**Point defects in crystals that contain tin: calculated change in volume per atom and distance to the site's neighbours**

For 14 point defects in crystals that contain tin, the table reports the change in volume per atom and distance to the site's neighbours. All entries come from PBEsol calculations that we run in GPAW.

| crystal | crystal structure | defect | change in volume (%) | mean distance to neighbours (Å) |
|---|---|---|---|---|
| SiGe6Sn5 | P3m1 | 16.7% Sb | 4.64 | 2.79 |
| Si2Ge3SnN8 | Pm | Bi-doped, cell of 28 atoms | 2.55 | 2.16 |
| Cu2ZnSnS4 | I-4 | Sb-doped, −1.6% biaxial strain in the (001) plane, cell of 32 atoms | 2.24 | 2.63 |
| Mo6SnS8 | R-3 | 12.5% Se | 1.29 | 2.50 |
| Cu2ZnSnSe4 | I-4 | Bi-doped, cell of 32 atoms | 1.13 | 2.75 |
| Mg2CdSnSe4 | P4/mmm | In-doped, cell of 32 atoms | 0.53 | 2.83 |
| Si9Sn | I-4m2 | Bi-doped, cell of 50 atoms | 0.21 | 2.64 |
| In4SnS8 | R3m | P-doped, cell of 26 atoms | 0.18 | 2.60 |
| Cu3Au3Sn2 | Amm2 | 16.7% Zn | -0.15 | 2.86 |
| SiGe5Sn3C9 | P31m | Sb-doped, cell of 36 atoms | -0.15 | 2.11 |
| Ge3Sn | R3m | 14.3% In | -0.26 | 2.58 |
| Cu3Ag3Sn2 | Pmm2 | 25% In | -0.58 | 2.86 |
| SiSnC | P3m1 | Al-doped, cell of 24 atoms | -2.54 | 2.08 |
| GeSnSe4 | I-4 | 20% Al | -4.10 | 2.41 |

The change in volume per atom and the distance to the site's neighbours show no clear relation in this table. With 4.64 %, SiGe6Sn5 with 16.7% Sb reaches the largest change in volume per atom of the set. GeSnSe4 with 20% Al marks the other end with -4.10 %.